For 10 crystals that contain rubidium, the volume per atom, effective hole mass and minimum direct gap below were computed with r2SCAN using VASP.

| crystal | structure | volume per atom (Å³) | hole mass (mₑ) | minimum direct gap (eV) |
|---|---|---|---|---|
| RbSnBr3 | cubic perovskite | 39.26 | 0.1 | 0.6 |
| RbPbI2Br | Pmmm | 45.10 | 0.4 | 2.6 |
| RbTe | Pbam | 40.34 | 0.7 | 1.2 |
| RbAuSe | Cmcm | 32.99 | 0.8 | 2.4 |
| RbKH2 | P4/mmm | 24.96 | 1.0 | 3.3 |
| Rb6SbPTe8 | Amm2 | 43.17 | 1.5 | 0.6 |
| RbScHf2O6 | Amm2 | 13.81 | 1.8 | 4.1 |
| RbZn2BCl2O3 | R32 | 21.72 | 2.0 | 4.8 |
| RbZn2BBr2O3 | R32 | 23.51 | 2.1 | 4.5 |
| CsRbPtCl6 | F-43m | 29.05 | 3.1 | 2.2 |

The largest volume per atom belongs to RbPbI2Br (45.10 Å³), the smallest to RbScHf2O6 (13.81 Å³). Where the minimum direct gap is larger, the volume per atom tends to be smaller.

RbPbI2Br goes against this: its minimum direct gap is larger than that of RbSnBr3 (2.6 eV against 0.6 eV), yet its volume per atom is larger (45.10 Å³ against 39.26 Å³). Mean volume per atom: 19.68 Å³ for the 3 crystals that contain oxygen, 36.41 Å³ for the rest.